For 15 crystals that contain indium, the band gaps were calculated with CAM-B3LYP in VASP 6.6.1, and the results are collected below. The crystal structures had been relaxed beforehand with a different method, r2SCAN. The column with the mean atomic mass comes from the formula of each crystal, not from the calculations.

```
crystal           structure  mean atomic mass (u)  band gap (eV)
In3SbAsP                 Cm                  95.4           2.58
In2CuAuTe4              I-4                 125.1           2.85
InP             zinc blende                  72.9           3.75
Al2InSbP2              Imm2                  58.7           3.59
AlInCuAuTe4             I-4                 114.1           3.49
AlGa4In3As8              Pm                  78.1           2.99
YGaIn2O6              P-6m2                  48.4           6.13
LuGaIn2O6             P-6m2                  57.0           6.27
Al2InAsP2              Imm2                  50.9           4.71
Al2InP2N               Imm2                  40.8           4.60
Al3InCu2Au2Te8           C2                 108.6           3.84
ScGaIn2O6             P-6m2                  44.0           6.63
GaInAg2S4             I-42m                  66.1           4.17
AlGaIn2O6             P-6m2                  42.2           6.72
AlIn3Cu2Au2Te8           C2                 119.6           3.14
```

Of the crystals in the table, AlGaIn2O6 has the largest band gap, at 6.72 eV, while In3SbAsP has the smallest, at 2.58 eV. Crystals with a larger band gap tend to have a lower mean atomic mass. LuGaIn2O6 and Al2InP2N provide a counterexample. The band gap of LuGaIn2O6 is larger (6.27 eV against 4.60 eV), but the mean atomic mass of LuGaIn2O6 is higher (57.0 u against 40.8 u). The mean band gap is 6.44 eV for the 4 crystals that contain oxygen and 3.61 eV for those that do not.